**Computed formation energy and mean nearest-neighbour distance for crystals of space group P6_3/mmc that contain iridium**

Calculations with PET-OMat-S in UPET were carried out for 8 crystals of space group P6_3/mmc that contain iridium. The resulting formation energy and mean nearest-neighbour distance are summarized in the table.

```
crystal,formation energy (eV/atom),mean nearest-neighbour distance (Å)
LaIr3SiGe,-0.7907,2.6290
Nb2Al3Ir,-0.6092,2.6219
Ir3W,-0.3762,2.7266
Ir3Mo,-0.3647,2.7195
Mn3Ir,-0.2088,2.4692
NiIrGe,-0.1281,2.5095
Co3Ir,0.0188,2.5182
Ir2CS,0.6899,2.2747
```

An inverse relation between mean nearest-neighbour distance and formation energy is seen: the crystals with a larger mean nearest-neighbour distance mostly show a lower formation energy. One deviation is seen for Ir3W compared with LaIr3SiGe: the mean nearest-neighbour distance is larger for Ir3W (2.7266 Å) than for LaIr3SiGe (2.6290 Å), whereas the formation energy of Ir3W (-0.3762 eV/atom) is higher than that of LaIr3SiGe (-0.7907 eV/atom). Values of the formation energy range from -0.7907 eV/atom for LaIr3SiGe to 0.6899 eV/atom for Ir2CS.